# Films with (100) faces: surface energy, density of states near the Fermi level and work function

For 8 films with (100) faces, the surface energy, density of states near the Fermi level and work function were calculated with PBEsol. The calculations were run in Quantum ESPRESSO 7.5, and the results are collected in the table.

| crystal | crystal structure | film | surface energy (J/m²) | DOS within 0.2 eV of the Fermi level (states/eV per atom) | work function (eV) |
|---|---|---|---|---|---|
| Ti2N(100) | rutile | 7.4 Å | 3.045 | 1.18 | 3.35 |
| TiRuO4(100) | P-42_1m | 4.6 Å | 1.378 | 1.08 | 6.18 |
| Hf2Cu(100) | I4/mmm | 7.8 Å | 2.282 | 1.03 | 3.60 |
| WMoN(100) | I-4m2 | 4.2 Å | 2.252 | 0.86 | 4.16 |
| PdF2(100) | P4_2/mnm | 12.0 Å | 0.463 | 0.73 | 6.72 |
| NbMo(100) | P2/m | 9.3 Å | 3.068 | 0.68 | 3.81 |
| TiPtSi2(100) | Pmn2_1 | 6.0 Å | 1.351 | 0.62 | 4.63 |
| Mo2AsP(100) | Pmn2_1 | 4.9 Å | 1.989 | 0.59 | 4.62 |

Among the listed crystals, the work function is largest for PdF2(100), at 6.72 eV, and smallest for Ti2N(100), at 3.35 eV. A tendency can be seen for the work function to be smaller in crystals whose surface energy is higher. An exception is found for TiRuO4(100) and TiPtSi2(100): the surface energy of TiRuO4(100) is higher (1.378 J/m² against 1.351 J/m²), yet its work function is larger (6.18 eV against 4.63 eV). A nearly equal surface energy (1.378 J/m² and 1.351 J/m²) does not imply a similar work function, as is seen for TiRuO4(100) and TiPtSi2(100), with 6.18 eV and 4.63 eV.